Calculated band gap and mean nearest-neighbour distance for films that contain oxygen

All values in the following table come from PBEsol calculations in Quantum ESPRESSO 7.5 and give the band gap and mean nearest-neighbour distance of 11 films that contain oxygen.

| crystal | crystal structure | film | band gap (eV) | mean nearest-neighbour distance (Å) |
|---|---|---|---|---|
| TiSiO4(001) | P2/c | 8.9 Å | 1.703 | 1.80 |
| TiO2(001) | I4_1/amd | 9.6 Å | 1.479 | 1.93 |
| La2MgTiO6(010) | P2_1/c | 5.6 Å | 3.324 | 1.99 |
| Mn2CoO3(001) | Immm | 17.8 Å | 0.000 | 2.09 |
| Ge5S2O8(100) | – | 11 Å, S at the surface | 0.000 | 1.92 |
| CoPdO2(11-20) | R-3m | 4.2 Å | 0.000 | 1.86 |
| KLaNb2O6(100) | I-42m | 5.6 Å | 0.000 | 2.03 |
| GaInO3(100) | C2/m | 6.4 Å | 1.992 | 1.91 |
| HfO2(010) | Pca2_1 | 5.0 Å | 3.578 | 2.00 |
| HfTiO4(100) | C2 | 4.8 Å | 3.895 | 1.86 |
| LaInO3(100) | Pnma | 11.9 Å | 2.254 | 2.17 |

No clear trend links the mean nearest-neighbour distance to the band gap in the data shown here. A similar mean nearest-neighbour distance does not guarantee a similar band gap, as Ge5S2O8(100) and GaInO3(100) show. Their mean nearest-neighbour distance values are 1.92 Å and 1.91 Å, but their band gap values are 0.000 eV and 1.992 eV.